Calculated bulk modulus and lattice parameter c for crystals of space group Fmm2 that contain lead

This entry lists 6 crystals of space group Fmm2 that contain lead together with their bulk modulus and lattice parameter c, which I obtained from PET-OMAD-S calculations in UPET 0.3.1.

```
crystal      bulk modulus (GPa)  c (Å)
Pb8Te7Se                  38.86  15.41
SiGe2Sn2Pb3               41.59  12.61
Si2Ge2Sn3Pb               50.95  12.36
Si3Ge2Sn2Pb               56.28  11.90
Si2Ge4SnPb                56.84  11.79
Si3Pb                     58.63  10.38
```

Si3Pb has the highest bulk modulus in the table, 58.63 GPa, and Pb8Te7Se the lowest, 38.86 GPa. The order by bulk modulus is the exact reverse of the order by lattice parameter c, without exception.